## Electron affinity and ionisation energy in a set of films with (10-10) faces that contain antimony

VASP was used with r2SCAN for all entries. The table holds electron affinity and ionisation energy. It covers 8 films with (10-10) faces that contain antimony. The structures came from an earlier relaxation. That relaxation used PBEsol.

| crystal | crystal structure | film | electron affinity (eV) | ionisation energy (eV) |
|---|---|---|---|---|
| KMgSb(10-10) | P6_3mc | 4.2 Å | 2.3 | 3.56 |
| Li6SbAs(10-10) | R-3m | 6.5 Å | 2.6 | 3.39 |
| K2Sn2SbAs(10-10) | – | 7 Å, Sb at the surface | 3.0 | 3.46 |
| In3BiSb2(10-10) | – | 12 Å, Bi at the surface | 3.6 | 4.27 |
| InSb(10-10) | wurtzite | 15.9 Å | 4.0 | 4.71 |
| LiSbTe2(10-10) | P-3m1 | 11.1 Å | 4.1 | 5.10 |
| In3Sb2As(10-10) | – | 12 Å, As at the surface | 4.2 | 5.01 |
| In3Sb2P(10-10) | – | 12 Å, P at the surface | 4.4 | 5.11 |

There is a trend here. Where the ionisation energy is higher, the electron affinity is mostly larger as well. An exception is KMgSb(10-10) compared with Li6SbAs(10-10). Its ionisation energy is higher: 3.56 eV versus 3.39 eV. Its electron affinity is smaller: 2.3 eV versus 2.6 eV. The mean ionisation energy is 4.78 eV for the 4 crystals that contain indium. It is 3.88 eV for the remaining ones. Among these crystals, In3Sb2P(10-10) has the highest ionisation energy. Li6SbAs(10-10) has the lowest one.